### Crystals that contain mercury compared by volume per atom and density

For 6 crystals that contain mercury, we calculated the volume per atom and density with PBEsol+D3(BJ) in VASP 6.6.1, and the results are listed in the table.

| crystal | volume per atom (Å³) | density (g/cm³) |
|---|---|---|
| HgTe (I-4m2) | 25.8 | 10.5 |
| HgTe (rock salt) | 26.0 | 10.5 |
| LaHg (CsCl type) | 26.8 | 10.5 |
| HgSe (zinc blende) | 28.1 | 8.3 |
| HgI (I4/mmm) | 31.6 | 8.6 |
| HgTe (zinc blende) | 33.4 | 8.2 |

As a rule, the crystals with a larger volume per atom have a lower density, though the rule is not strict. The tendency does not hold everywhere. Take HgI and HgSe: HgI has the larger volume per atom, 31.6 Å³ against 28.1 Å³, but its density of 8.6 g/cm³ is higher than the 8.3 g/cm³ of HgSe. The comparison of HgI and HgSe shows that volume alone does not set the density. HgI has the larger volume per atom, yet its mean atomic mass of 164 u exceeds the 140 u of HgSe by enough to make HgI the denser crystal.